# Films with (010) faces and their electron affinity and band gap

Calculations with LDA in the unnamed code gave the electron affinity and band gap of 9 films with (010) faces. The table shows the results.

<table>
<tr><th>crystal</th><th>crystal structure</th><th>film</th><th>electron affinity (eV)</th><th>band gap (eV)</th></tr>
<tr><td>La3LuO6(010)</td><td>Cm</td><td>7.7 Å</td><td>1.54</td><td>2.8</td></tr>
<tr><td>La2YScO6(010)</td><td>Cm</td><td>3.7 Å</td><td>1.70</td><td>3.1</td></tr>
<tr><td>YSc2In2N5(010)</td><td>Imm2</td><td>9.2 Å</td><td>3.29</td><td>0.9</td></tr>
<tr><td>Zn2CdHg2Te5(010)</td><td>Cm</td><td>4.4 Å</td><td>3.61</td><td>1.7</td></tr>
<tr><td>ZnCd2Te2Se(010)</td><td>Imm2</td><td>4.3 Å</td><td>3.90</td><td>1.4</td></tr>
<tr><td>Mg2CdHg2Te3S2(010)</td><td>Cm</td><td>6.5 Å</td><td>4.11</td><td>1.6</td></tr>
<tr><td>ZnHg2Te3(010)</td><td>–</td><td>13 Å, Te at the surface</td><td>4.46</td><td>0.6</td></tr>
<tr><td>Cd2HgSeS2(010)</td><td>Cm</td><td>6.2 Å</td><td>4.55</td><td>1.3</td></tr>
<tr><td>ZnHg2Te2Se(010)</td><td>–</td><td>13 Å, Se at the surface</td><td>4.82</td><td>0.4</td></tr>
</table>

The electron affinity tends to fall as the band gap rises. When the band gap is larger, the electron affinity is mostly smaller. Mg2CdHg2Te3S2(010) and YSc2In2N5(010) go against this trend. Mg2CdHg2Te3S2(010) has the larger band gap of the two, 1.6 eV against 0.9 eV. Yet its electron affinity is larger: 4.11 eV against 3.29 eV. A mean band gap of 1.1 eV holds for the 5 crystals that contain mercury. The other crystals have a mean band gap of 2.0 eV. The band gap is largest for La2YScO6(010), at 3.1 eV. It is smallest for ZnHg2Te2Se(010), at 0.4 eV.